Values of mean nearest-neighbour distance and density of states near the Fermi level for films that contain germanium

Below are 10 films that contain germanium. Their mean nearest-neighbour distance and density of states near the Fermi level come from calculations with PBEsol, run in VASP 6.6.1.

```
crystal           crystal structure                     film  mean nearest-neighbour distance (Å)  DOS within 0.2 eV of the Fermi level (states/eV per atom)
Nb2Ge3O10(001)                    –   7 Å, Nb at the surface                               1.8946                                                       0.35
Ni2SiGe(110)                   Pmm2                    9.0 Å                               2.3206                                                       0.27
Ni2Pt2Si3Ge(010)                  –  11 Å, Ge at the surface                               2.3573                                                       0.39
PtGe(001)                      Pnma                    9.1 Å                               2.4853                                                       0.46
TiPtGe2(110)                 Pmc2_1                    8.9 Å                               2.5078                                                       0.62
W3Si5Ge(010)                     Cm                    4.6 Å                               2.5100                                                       0.47
MoSiGe(110)                    I4mm                    9.2 Å                               2.5530                                                       0.55
WSiGe(100)                        –   8 Å, Ge at the surface                               2.5778                                                       0.55
NbWSi2Ge2(100)                    –   8 Å, Ge at the surface                               2.6094                                                       0.59
ScAgGe(10-10)                     –   8 Å, Ag at the surface                               2.6581                                                       0.53
```

For the density of states near the Fermi level, the two ends of the range are TiPtGe2(110) and Ni2SiGe(110). TiPtGe2(110) sits at the top with 0.62 states/eV per atom, and Ni2SiGe(110) sits at the bottom with 0.27 states/eV per atom. For most crystals here, the mean nearest-neighbour distance and the density of states near the Fermi level change in the same direction. A larger mean nearest-neighbour distance usually comes with a higher density of states near the Fermi level. ScAgGe(10-10) and TiPtGe2(110) go against this tendency. ScAgGe(10-10) has the larger mean nearest-neighbour distance of the two (2.6581 Å and 2.5078 Å), but its density of states near the Fermi level of 0.53 states/eV per atom is lower than that of TiPtGe2(110), which is 0.62 states/eV per atom.